**Crystals of space group P3m1 that contain nitrogen compared by net spin moment per atom and volume per atom**

The table below lists the net spin moment per atom and volume per atom of 7 crystals of space group P3m1 that contain nitrogen, calculated with PBEsol in VASP. No calculation lies behind the mean atomic mass, which is determined by the composition given in the formula.

```
crystal      net moment per atom (μB)  mean atomic mass (u)  volume per atom (Å³)
ZrCrCN                           0.41                 42.31                 10.67
ZrHfCr2C2N2                      0.43                 53.22                 10.63
MnSnPN                           0.47                 54.66                 16.05
Ce2AsN                           0.50                 92.29                 25.00
MnSnAsN                          0.67                 65.64                 17.75
MnSnSbN                          0.74                 77.35                 20.12
MnSnBiN                          0.97                 99.16                 21.21
```

At 0.97 μB, the net spin moment per atom of MnSnBiN is the largest listed, whereas that of ZrCrCN, at 0.41 μB, is the smallest. The net spin moment per atom and the mean atomic mass move largely in step, and a higher mean atomic mass is found mostly among the crystals whose net spin moment per atom is larger. Among the crystals that break the pattern are MnSnAsN and Ce2AsN, where a larger net spin moment per atom for MnSnAsN (0.67 μB against 0.50 μB) goes with a lower mean atomic mass (65.64 u against 92.29 u). In the sequence MnSnPN 0.47 μB, MnSnAsN 0.67 μB, MnSnSbN 0.74 μB, MnSnBiN 0.97 μB, only one element changes, descending its group, and the net spin moment per atom goes up each time. A mean net spin moment per atom of 0.71 μB is found for the 4 crystals that contain tin, compared with 0.45 μB for all other entries.